For 8 point defects in crystals that contain titanium, we calculated the maximum gap near the Fermi level, distance to the site's neighbours and maximum atomic spin moment with PBEsol, using the unnamed code, and collect the results in the following table.

\begin{tabular}{lrrrrr}
\hline
crystal & crystal structure & defect & max. gap near the Fermi level (eV) & mean distance to neighbours (Å) & max. spin moment of an atom (μB) \\
\hline
SrTiO3 & P4mm & 12.5\% Fe, −0.8\% biaxial strain in the (001) plane & 0.72 & 1.884 & 1.549 \\
PbTiO3 & P4mm & Cr-doped, cell of 40 atoms & 0.72 & 1.889 & 1.560 \\
Sr2TiGeO6 & Fm-3m & N-doped, cell of 40 atoms & 2.26 & 1.904 & 0.407 \\
HfTiO4 & P2\_1/m & N-doped, cell of 48 atoms & 1.60 & 1.913 & 0.476 \\
HfTi3O8 & Cm & 12.5\% N & 0.77 & 1.924 & 0.506 \\
SrHfTiPbO6 & I-4 & V-doped, cell of 40 atoms & 1.82 & 1.930 & 0.691 \\
TiO2 & Pnma & 6.25\% Sb & 2.40 & 2.025 & 0.098 \\
Zr2HfTiO8 & P2 & N-doped, cell of 48 atoms & 1.96 & 2.074 & 0.543 \\
\hline
\end{tabular}

Looking down the table, one sees that the maximum gap near the Fermi level mostly follows the distance to the site's neighbours: crystals with a larger distance to the site's neighbours usually have a larger maximum gap near the Fermi level. A comparison of HfTi3O8 with 12.5% N with N-doped Sr2TiGeO6 runs against this tendency: HfTi3O8 with 12.5% N has a larger distance to the site's neighbours (1.924 Å against 1.904 Å), and yet its maximum gap near the Fermi level, 0.77 eV, is smaller than the 2.26 eV of N-doped Sr2TiGeO6.

Among the crystals in the table, N-doped Zr2HfTiO8 has the largest distance to the site's neighbours (2.074 Å) and SrTiO3 with 12.5% Fe has the smallest distance to the site's neighbours (1.884 Å). The distance to the site's neighbours hardly distinguishes HfTi3O8 with 12.5% N (1.924 Å) from V-doped SrHfTiPbO6 (1.930 Å), but the maximum gap near the Fermi level does: 0.77 eV against 1.82 eV.